### Calculated degree of spin polarisation near the Fermi level and Fermi velocity of crystals with the Heusler structure

For this report, the degree of spin polarisation near the Fermi level and Fermi velocity of 11 crystals with the Heusler structure were calculated with PBE using FLEUR, and the results are collected in the following table. The crystal structures used here had already been relaxed with PBEsol before these calculations were carried out.

| crystal | degree of spin polarisation (%) | mean Fermi velocity (×10⁵ m/s) |
|---|---|---|
| CoNi2Si | 53.6 | 2.20 |
| TmInFe2 | 74.7 | 1.52 |
| TmInCu2 | 85.4 | 0.94 |
| ZnCo2Ge | 18.2 | 2.58 |
| FeCoPt2 | 81.6 | 2.64 |
| MnAlNi2 | 34.0 | 4.25 |
| HfVMn2 | 25.6 | 3.77 |
| MnPd2Ge | 11.6 | 5.70 |
| TiMnRh2 | 16.6 | 3.75 |
| TbZn2Al | 86.4 | 1.14 |
| Fe2CoRh | 69.8 | 3.00 |

Of all the crystals in the table, TbZn2Al has the highest degree of spin polarisation near the Fermi level at 86.4 %, while MnPd2Ge has the lowest degree of spin polarisation near the Fermi level at 11.6 %. In most cases, the crystals with a higher Fermi velocity are the ones whose degree of spin polarisation near the Fermi level is lower, so the two properties tend to change in opposite directions.

When FeCoPt2 and CoNi2Si are compared, the tendency is reversed: FeCoPt2 has the higher Fermi velocity, 2.64 ×10⁵ m/s against 2.20 ×10⁵ m/s, yet its degree of spin polarisation near the Fermi level is higher, 81.6 % against 53.6 %. A mean degree of spin polarisation near the Fermi level of 21.9 % is found for the 4 crystals that contain manganese, against 67.1 % for all the others.